On the band gap and effective electron mass of sheets that contain selenium

Using GPAW 26.7.0 with PBE, the band gap and effective electron mass were computed for 6 sheets that contain selenium. The table below summarises the results. The crystal structures had been relaxed with rev-vdW-DF2 before these calculations were made.

| crystal | form | band gap (eV) | electron mass (mₑ) |
|---|---|---|---|
| Ge2SeS | single layer | 1.287 | 0.3 |
| GeSnSeS | single layer | 1.050 | 0.5 |
| MoSe2 | 4 layers | 0.954 | 0.6 |
| ScGe2SbSe5 | single layer | 0.770 | 0.4 |
| Ge2Sn2Se3S | 2 layers | 0.687 | 0.2 |
| B2SeC | single layer | 0.583 | 0.4 |

Across these crystals, the effective electron mass varied without any evident pattern with respect to the band gap.